Computed density and volume per atom of selected crystals that contain palladium

We report calculated density and volume per atom for 8 crystals that contain palladium. Calculations used revPBE in GPAW 26.7.0.

| crystal | density (g/cm³) | volume per atom (Å³) |
|---|---|---|
| NaLiMg2Pd2H6 (P-3m1) | 3.342 | 12.3 |
| LuPd3 (Cu3Au type) | 11.723 | 17.5 |
| AlPd (CsCl type) | 7.479 | 14.8 |
| ScPd3 (Cu3Au type) | 9.222 | 16.4 |
| Hf2Pd (I4/mmm) | 12.851 | 20.0 |
| Pd3Sn (Cu3Au type) | 10.846 | 16.8 |
| TiPd3 (Cu3Au type) | 9.914 | 15.4 |
| LaPd3 (Cu3Au type) | 9.787 | 19.4 |

In most cases the density is higher where the volume per atom is larger. LaPd3 deviates from this trend: its volume per atom (19.4 Å³) exceeds that of Pd3Sn (16.8 Å³), yet its density (9.787 g/cm³) is lower than that of Pd3Sn (10.846 g/cm³). Mean atomic mass (u) divided by volume per atom (Å³) gives the density, which is converted to g/cm³ by the factor 1.6605. Among the listed crystals, volume per atom is largest for Hf2Pd (20.0 Å³) and smallest for NaLiMg2Pd2H6 (12.3 Å³).